The change in volume per atom and substitution energy shown below were computed for 16 point defects in crystals that contain tantalum using PBE in the unnamed plane-wave code.

```json
[
  {"crystal": "Ta2O2F3", "crystal structure": "C2/c", "defect": "Sb-doped, cell of 28 atoms", "change in volume (%)": 1.82, "substitution energy (eV)": 2.286},
  {"crystal": "HfTaC2", "crystal structure": "R-3m", "defect": "Cl-doped, cell of 28 atoms", "change in volume (%)": 3.47, "substitution energy (eV)": 2.259},
  {"crystal": "TaAlRu2", "crystal structure": "P4/mmm", "defect": "Sn-doped, cell of 32 atoms", "change in volume (%)": 1.32, "substitution energy (eV)": 1.897},
  {"crystal": "TaRe", "crystal structure": "Cmmm", "defect": "Ag-doped, cell of 32 atoms", "change in volume (%)": 0.55, "substitution energy (eV)": 1.820},
  {"crystal": "TaSi5C6", "crystal structure": "P3m1", "defect": "P-doped, cell of 48 atoms", "change in volume (%)": 2.34, "substitution energy (eV)": 1.495},
  {"crystal": "ZrTa6C7", "crystal structure": "R-3m", "defect": "P-doped, cell of 42 atoms", "change in volume (%)": 2.09, "substitution energy (eV)": 1.416},
  {"crystal": "ScTaPb2O6", "crystal structure": "Amm2", "defect": "In-doped, cell of 30 atoms", "change in volume (%)": -0.08, "substitution energy (eV)": 1.138},
  {"crystal": "TaV4Cr", "crystal structure": "F-43m", "defect": "Zr-doped, cell of 24 atoms", "change in volume (%)": 1.20, "substitution energy (eV)": 0.642},
  {"crystal": "TaCo2", "crystal structure": "cubic Laves", "defect": "Pd-doped, cell of 24 atoms", "change in volume (%)": 1.85, "substitution energy (eV)": 0.600},
  {"crystal": "TaNb3C3", "crystal structure": "R3m", "defect": "Mo-doped, +1.5% biaxial strain in the (0001) plane, cell of 28 atoms", "change in volume (%)": -0.55, "substitution energy (eV)": 0.455},
  {"crystal": "TaNb2P3", "crystal structure": "P-6m2", "defect": "Hf-doped, cell of 24 atoms", "change in volume (%)": 1.06, "substitution energy (eV)": -0.001},
  {"crystal": "Ta3S2", "crystal structure": "Aem2", "defect": "Nb-doped, cell of 40 atoms", "change in volume (%)": 0.06, "substitution energy (eV)": -0.076},
  {"crystal": "TaNb2N3", "crystal structure": "Cm", "defect": "Hf-doped, cell of 36 atoms", "change in volume (%)": 0.45, "substitution energy (eV)": -0.259},
  {"crystal": "Ta5NbN3", "crystal structure": "Cm", "defect": "O-doped, cell of 27 atoms", "change in volume (%)": 0.21, "substitution energy (eV)": -0.286},
  {"crystal": "Ta2NbN3", "crystal structure": "P-6", "defect": "O-doped, cell of 36 atoms", "change in volume (%)": 0.20, "substitution energy (eV)": -0.781},
  {"crystal": "Ta3Ru5B2", "crystal structure": "P4/mbm", "defect": "Ti-doped, cell of 40 atoms", "change in volume (%)": -0.58, "substitution energy (eV)": -0.887}
]
```

At one end of the range stands Sb-doped Ta2O2F3, with a substitution energy of 2.286 eV, and at the other Ti-doped Ta3Ru5B2, with −0.887 eV. On the whole, the substitution energy is higher where the change in volume per atom is larger, although the trend is not strict. An example of an exception is provided by Pd-doped TaCo2 and Ag-doped TaRe. The change in volume per atom is larger for Pd-doped TaCo2 (1.85 %) than for Ag-doped TaRe (0.55 %), but the substitution energy is lower for Pd-doped TaCo2, at 0.600 eV against 1.820 eV. Averaged over the 3 crystals that contain nitrogen, the substitution energy is −0.442 eV, while the remaining crystals average 1.003 eV. A similar change in volume per atom does not guarantee a similar substitution energy. For Sb-doped Ta2O2F3 and Pd-doped TaCo2, the changes in volume per atom are 1.82 % and 1.85 %, while the substitution energies are 2.286 eV and 0.600 eV.

These energies describe neutral defects and are referred to the pure elements as the source and sink of atoms.